### A table of densities of states near the Fermi level for crystals of three elements

The following table collects densities of states near the Fermi level for 11 crystals of three elements. These are calculated values, obtained with r2SCAN+rVV10 using VASP 6.6.1. The crystal structures were relaxed beforehand with PBE+D3(BJ), a different method from the one used for these values. The column with the mean atomic mass is not calculated. Its values follow from the formula of each crystal.

```json
[
  {"crystal": "VPtTe4 (P2/m)", "mean atomic mass (u)": 126, "DOS within 0.2 eV of the Fermi level (states/eV per atom)": 0.43},
  {"crystal": "Sn3Te4Se2 (P3m1)", "mean atomic mass (u)": 114, "DOS within 0.2 eV of the Fermi level (states/eV per atom)": 0.47},
  {"crystal": "NbPt2Se6 (C2/m)", "mean atomic mass (u)": 106, "DOS within 0.2 eV of the Fermi level (states/eV per atom)": 0.57},
  {"crystal": "NiPtSe2 (R3m)", "mean atomic mass (u)": 103, "DOS within 0.2 eV of the Fermi level (states/eV per atom)": 0.54},
  {"crystal": "MoAsI (R3m)", "mean atomic mass (u)": 99, "DOS within 0.2 eV of the Fermi level (states/eV per atom)": 0.22},
  {"crystal": "ReSeS (P6_3mc)", "mean atomic mass (u)": 99, "DOS within 0.2 eV of the Fermi level (states/eV per atom)": 0.70},
  {"crystal": "HfVSe4 (C2/m)", "mean atomic mass (u)": 91, "DOS within 0.2 eV of the Fermi level (states/eV per atom)": 0.32},
  {"crystal": "Ti3Te4Se2 (P3m1)", "mean atomic mass (u)": 90, "DOS within 0.2 eV of the Fermi level (states/eV per atom)": 0.38},
  {"crystal": "VBiC2 (P3m1)", "mean atomic mass (u)": 71, "DOS within 0.2 eV of the Fermi level (states/eV per atom)": 0.46},
  {"crystal": "LiTi3Se6 (P-3m1)", "mean atomic mass (u)": 62, "DOS within 0.2 eV of the Fermi level (states/eV per atom)": 0.39},
  {"crystal": "NbCoS4 (P-6m2)", "mean atomic mass (u)": 47, "DOS within 0.2 eV of the Fermi level (states/eV per atom)": 0.73}
]
```

In this table the density of states near the Fermi level and the mean atomic mass show no clear relation to each other.